We calculated the formation energy, mean nearest-neighbour distance and band gap for 9 crystals that contain rubidium using LDA in GPAW, and the results are gathered in the table.

```
crystal                    formation energy (eV/atom)  mean nearest-neighbour distance (Å)  band gap (eV)
RbC8 (P6/mmm)                                  -0.055                               1.6041            0.0
RbCuPb2Cl6 (P4/mmm)                            -0.900                               2.8724            1.0
RbNa5S6 (Amm2)                                 -0.914                               2.4869            0.6
Rb2GaInSe4 (I-42m)                             -0.925                               2.6823            1.9
RbLiPb2Cl6 (P4/mmm)                            -1.378                               2.9667            1.4
RbKPb2Cl6 (P4/mmm)                             -1.552                               2.9725            1.4
RbKCl2 (P4/mmm)                                -2.123                               3.1147            4.9
RbCuF3 (cubic perovskite)                      -2.263                               2.1593            0.0
CsRbW4O12 (F-43m)                              -2.516                               2.0504            0.0
```

The mean nearest-neighbour distance mostly follows the band gap. Crystals whose band gap is larger generally show a larger mean nearest-neighbour distance. The trend does not hold for Rb2GaInSe4 compared with RbLiPb2Cl6. Although Rb2GaInSe4 has the larger band gap, 1.9 eV against 1.4 eV, its mean nearest-neighbour distance of 2.6823 Å is smaller than the 2.9667 Å of RbLiPb2Cl6.

Band gaps calculated with LDA are usually smaller than measured ones.